For 6 crystals of space group P-6m2 that contain silicon we calculated the net spin moment per atom and degree of spin polarisation near the Fermi level with r2SCAN, running VASP, and the results are summarised below. All structures were relaxed with PBE before these calculations. The mean atomic mass column is derived from the formula and is not a result of the runs.

```
crystal    net moment per atom (μB)  degree of spin polarisation (%)  mean atomic mass (u)
Ru4SiPb                       0.472                               42                   107
PdRu4Si                       0.526                               25                    90
Ru4SiGe                       0.440                               48                    84
NdFeAuSi3                     0.830                                1                    80
NdFeAgSi3                     0.800                                8                    65
ScCo4Si                       0.945                               37                    51
```

Crystals with a larger net spin moment per atom tend to have a lower mean atomic mass. The tendency does not hold for Ru4SiPb against Ru4SiGe: the net spin moment per atom is larger for Ru4SiPb (0.472 μB against 0.440 μB), whereas its mean atomic mass is higher (107 u against 84 u). ScCo4Si has the largest net spin moment per atom in the table (0.945 μB), and Ru4SiGe the smallest net spin moment per atom (0.440 μB).